The table lists the formation energy, volume per atom and maximum atomic spin moment of 11 crystals that contain oxygen, calculated with PBE+U in VASP.

| crystal | structure | formation energy (eV/atom) | volume per atom (Å³) | max. spin moment of an atom (μB) |
|---|---|---|---|---|
| Sr4TiCr6O16 | I-43m | -2.409 | 18.91 | 2.78 |
| CoAg2GeO4 | Pc | -1.233 | 14.32 | 2.69 |
| Cd2CoGeO5 | P2_1 | -1.617 | 13.47 | 2.72 |
| Sr3Cr2WO9 | P6_3/mmc | -2.795 | 12.91 | 2.85 |
| La4Cr2Os4O19 | I222 | -2.493 | 12.89 | 2.83 |
| Na4Li2MnO4 | P4_2/nmc | -1.713 | 12.69 | 4.54 |
| Mn7CuPt2O12 | C2 | -1.555 | 12.65 | 4.60 |
| Ba2Lu2Mn4O11 | Cmmm | -2.754 | 12.53 | 3.85 |
| VMnO3F | Cmcm | -2.379 | 11.45 | 3.86 |
| Co3PO7 | R3m | -1.716 | 11.37 | 2.99 |
| LiMnSiO4 | P2_12_12_1 | -2.645 | 10.37 | 3.90 |

At the upper end of the range of maximum atomic spin moment lies Mn7CuPt2O12 with 4.60 μB. At the lower end lies CoAg2GeO4 with 2.69 μB. For most crystals in the table, a larger maximum atomic spin moment is accompanied by a smaller volume per atom. One deviation is found for Na4Li2MnO4 and Co3PO7. The maximum atomic spin moment is 4.54 μB for Na4Li2MnO4 and 2.99 μB for Co3PO7, while the volume per atom is 12.69 Å³ and 11.37 Å³, so the volume per atom of Na4Li2MnO4 is larger despite its larger maximum atomic spin moment. A similar maximum atomic spin moment does not imply a similar volume per atom, as seen for Sr4TiCr6O16 (2.78 μB, 18.91 Å³) and La4Cr2Os4O19 (2.83 μB, 12.89 Å³). A mean maximum atomic spin moment of 4.15 μB is obtained for the 5 crystals that contain manganese, compared with 2.81 μB for the others.